### The effective hole mass, density, formation energy and mean nearest-neighbour distance of crystals that contain silicon

Using VASP 6.6.1 at the r2SCAN level, we obtain the effective hole mass, density, formation energy and mean nearest-neighbour distance for 10 crystals that contain silicon. The table below summarizes them.

| crystal | structure | hole mass (mₑ) | density (g/cm³) | formation energy (eV/atom) | mean nearest-neighbour distance (Å) |
|---|---|---|---|---|---|
| HfTi2SiO8 | Pmmm | 2.29 | 5.74 | -3.23 | 1.90 |
| ZrHf2SiO8 | Cmm2 | 2.18 | 7.42 | -3.50 | 1.92 |
| ZrSi2Ge4SnO16 | Cm | 1.48 | 5.79 | -2.27 | 1.86 |
| SiGeS2O2 | C2 | 1.23 | 2.83 | -1.43 | 1.82 |
| CaSiO3 | cubic perovskite | 0.88 | 4.22 | -3.12 | 1.94 |
| SiGe5N8 | R-3m | 0.77 | 6.14 | -0.27 | 1.91 |
| Au2SiPbS4 | I222 | 0.60 | 6.51 | -0.47 | 2.29 |
| Zn4SiGeSn2N8 | P1 | 0.52 | 6.10 | -0.39 | 1.89 |
| Si3Sn2C | P321 | 0.37 | 4.60 | 0.23 | 2.08 |
| ZnBeSi2As4 | I-42m | 0.21 | 4.44 | -0.26 | 2.30 |

On the whole, the formation energy falls as the effective hole mass rises, although the trend admits exceptions. HfTi2SiO8 and ZrHf2SiO8 depart from the trend. With an effective hole mass of 2.29 mₑ, HfTi2SiO8 exceeds ZrHf2SiO8 (2.18 mₑ), yet the formation energy of HfTi2SiO8, -3.23 eV/atom, is higher than that of ZrHf2SiO8, -3.50 eV/atom. For the formation energy, Si3Sn2C marks the upper end of the table at 0.23 eV/atom, and ZrHf2SiO8 marks the lower end at -3.50 eV/atom. For the 5 crystals that contain oxygen, the formation energy averages -2.71 eV/atom. The remaining crystals average -0.23 eV/atom.